Crystals that contain arsenic: elastic constant C12 and elastic constant C33

The table below lists the elastic constant C12 and elastic constant C33 of 12 crystals that contain arsenic. All values were calculated with GFN1-xTB in tblite.

```
crystal,C12 (GPa),C33 (GPa)
Ga4SbAs3 (P6_3mc),42,117.21
Ga7As3P4 (R3m),41,123.54
Ga2In3AsN6 (P3m1),96,135.53
Al6As3P2N (P31m),57,138.58
In4As3P (I-42m),49,69.85
GaInAsP3 (P3m1),89,91.81
In5AsP4 (R3m),50,105.51
Al8As5P3 (R3m),47,126.19
In4SbAsP2 (I-42m),53,72.70
Ga5SbAs6 (P31m),62,71.54
Al6GaBAs8 (P3m1),62,151.37
AlGa4As3P2 (I-4m2),27,91.48
```

In this table, there is no clear relation between the elastic constant C33 and the elastic constant C12. The highest elastic constant C12 is found for Ga2In3AsN6 and the lowest for AlGa4As3P2, with values of 96 GPa and 27 GPa. The elastic constant C12 of GaInAsP3 is 89 GPa and that of AlGa4As3P2 is 27 GPa, a clear difference, even though their elastic constant C33 is nearly the same (91.81 GPa and 91.48 GPa). For the crystals that contain indium, 5 in total, the mean elastic constant C12 is 67 GPa. For the rest it is 48 GPa.

These results do not show whether each crystal can be produced in practice, and some of the structures exist only on paper.